### Crystals of space group R-3m: density, formation energy and volume per atom

The table lists the density, formation energy and volume per atom of 15 crystals of space group R-3m. All values were calculated with SevenNet-l3i5 in SevenNet 0.13.0.

```
crystal	density (g/cm³)	formation energy (eV/atom)	volume per atom (Å³)
ScAlN2	4.157	-1.516	9.980
Ti2NO	5.197	-2.148	10.044
MgZn4O5	6.025	-1.580	10.082
Zr4SiO10	5.702	-2.923	10.736
LiScF4	3.092	-3.553	11.446
Zr4NbN5	7.290	-1.556	12.024
Ca4ZnO5	3.822	-2.602	13.280
Zr3N2	6.831	-1.438	14.668
AgAuO2	8.995	0.007	15.544
Hf5Al2C3	10.190	-0.792	16.010
TiNbGe2	6.719	-0.345	17.672
Pd3Bi2O2	9.611	-0.244	18.986
NaTaP2	5.746	-0.556	19.210
Al2Tl2CoAu	9.511	-0.100	20.912
Cd2SeS	6.257	-0.488	22.284
```

The formation energy of AgAuO2 is the highest in this set, at 0.007 eV/atom. At the other end, LiScF4 has a formation energy of −3.553 eV/atom. Sorting by density roughly sorts the crystals by formation energy as well. Where the density is higher, the formation energy is usually higher. The trend does not hold for Zr4NbN5 and NaTaP2. Zr4NbN5 has a higher density than NaTaP2 (7.290 g/cm³ and 5.746 g/cm³). Its formation energy of −1.556 eV/atom is still lower than the −0.556 eV/atom of NaTaP2.